**Crystals of space group I4mm that contain oxygen: lattice parameter c and formation energy**

This page collects lattice parameter c and formation energy for 11 crystals of space group I4mm that contain oxygen. All values come from LDA calculations in the unnamed plane-wave code.

```
crystal      c (Å)  formation energy (eV/atom)
InBiTeO2   12.5672                       -1.11
GaBiTeO2   12.3409                       -1.04
YBiTeO2    12.3329                       -2.16
SrLaCuO4   12.1821                       -2.58
InBiSeO2   12.0348                       -1.15
SrGdCuO4   11.9798                       -2.56
SrEuCuO4   11.9490                       -2.38
InBiSO2    11.6985                       -1.17
BaCaHf2O6   8.2924                       -3.63
BaHf2PbO6   8.2690                       -3.26
K2TaNbO6    7.9232                       -2.95
```

InBiTeO2 shows the largest lattice parameter c in the table, at 12.5672 Å, while K2TaNbO6 has the smallest, at 7.9232 Å. The table shows a tendency for lattice parameter c and formation energy to rise together.

Compare SrLaCuO4 with InBiSO2: SrLaCuO4 has the larger lattice parameter c, 12.1821 Å against 11.6985 Å, while its formation energy of -2.58 eV/atom is lower than the -1.17 eV/atom of InBiSO2. We see the same break for YBiTeO2 compared with InBiSeO2. The lattice parameter c of YBiTeO2 is larger, at 12.3329 Å against 12.0348 Å for InBiSeO2, while its formation energy is lower, at -2.16 eV/atom against -1.15 eV/atom. The series InBiSO2 11.6985 Å, InBiSeO2 12.0348 Å, InBiTeO2 12.5672 Å replaces one element by the next one down its group, and the lattice parameter c grows each time. The 5 crystals that contain bismuth have a mean lattice parameter c of 12.1949 Å, the others one of 10.0992 Å. A nearly equal lattice parameter c (12.1821 Å for SrLaCuO4, 12.0348 Å for InBiSeO2) does not bring a similar formation energy here, since the values are -2.58 eV/atom and -1.15 eV/atom.